**Crystals that contain hafnium and their Drude plasma energy and longitudinal speed of sound**

The table lists the Drude plasma energy and longitudinal speed of sound of 8 crystals that contain hafnium, as calculated with r2SCAN in the unnamed plane-wave code. The column of mean atomic mass is taken from the formulae and does not depend on the calculations.

<table>
<tr><th>crystal</th><th>structure</th><th>Drude plasma energy (eV)</th><th>mean atomic mass (u)</th><th>longitudinal speed of sound (km/s)</th></tr>
<tr><td>HfTi2C3</td><td>P-3m1</td><td>3.8</td><td>52</td><td>8.01</td></tr>
<tr><td>HfTi2CN2</td><td>P-3m1</td><td>5.8</td><td>52</td><td>7.79</td></tr>
<tr><td>Hf2TiCN2</td><td>P3m1</td><td>5.9</td><td>74</td><td>6.75</td></tr>
<tr><td>HfNiRuSi2</td><td>I-4m2</td><td>4.7</td><td>79</td><td>6.05</td></tr>
<tr><td>Hf2NbC2N</td><td>P3m1</td><td>4.5</td><td>81</td><td>6.77</td></tr>
<tr><td>HfNbN</td><td>P4/nmm</td><td>4.6</td><td>95</td><td>5.82</td></tr>
<tr><td>HfC</td><td>rock salt</td><td>3.7</td><td>95</td><td>6.32</td></tr>
<tr><td>HfTa2C3</td><td>I4/mmm</td><td>6.9</td><td>96</td><td>6.61</td></tr>
</table>

A higher mean atomic mass is in general accompanied by a lower longitudinal speed of sound. An exception is formed by HfTa2C3 and HfNiRuSi2: HfTa2C3 has the higher mean atomic mass (96 u against 79 u), yet its longitudinal speed of sound is higher (6.61 km/s against 6.05 km/s).

The mean longitudinal speed of sound is 7.52 km/s among the 3 crystals that contain titanium and 6.31 km/s among the others. With 8.01 km/s, the longitudinal speed of sound of HfTi2C3 is the highest in the table. That of HfNbN, 5.82 km/s, is the lowest.